## Crystals that contain copper: minimum direct gap and effective electron mass

Calculations with PBEsol+U, performed in VASP, provide the minimum direct gap and effective electron mass of the 6 crystals that contain copper gathered in the following table. The structures used here had previously been relaxed with r2SCAN. Unlike the other columns, the mean atomic mass is fixed by the formula and needs no calculation.

```
crystal	mean atomic mass (u)	minimum direct gap (eV)	electron mass (mₑ)
CuSbF4 (R-3m)	44	2.83	1.222
KCuO (I4/mmm)	40	1.85	0.607
NaCuO (I4/mmm)	34	1.83	0.620
RbCuO (I4/mmm)	55	1.61	0.541
CsCuO (I4/mmm)	71	1.56	0.433
Cu2GeTeS2 (Imm2)	65	0.70	0.241
```

Of all entries, CuSbF4 shows the largest minimum direct gap and Cu2GeTeS2 the smallest. On the whole, the minimum direct gap is larger where the effective electron mass is larger, although the trend is not strict. Not every pair follows this pattern. Although NaCuO has a larger effective electron mass than KCuO, 0.620 mₑ versus 0.607 mₑ, its minimum direct gap of 1.83 eV is smaller than that of KCuO, which is 1.85 eV. In the sequence NaCuO 1.83 eV, KCuO 1.85 eV, RbCuO 1.61 eV, CsCuO 1.56 eV, where only one element changes down a group, the minimum direct gap rises at some steps and falls at others.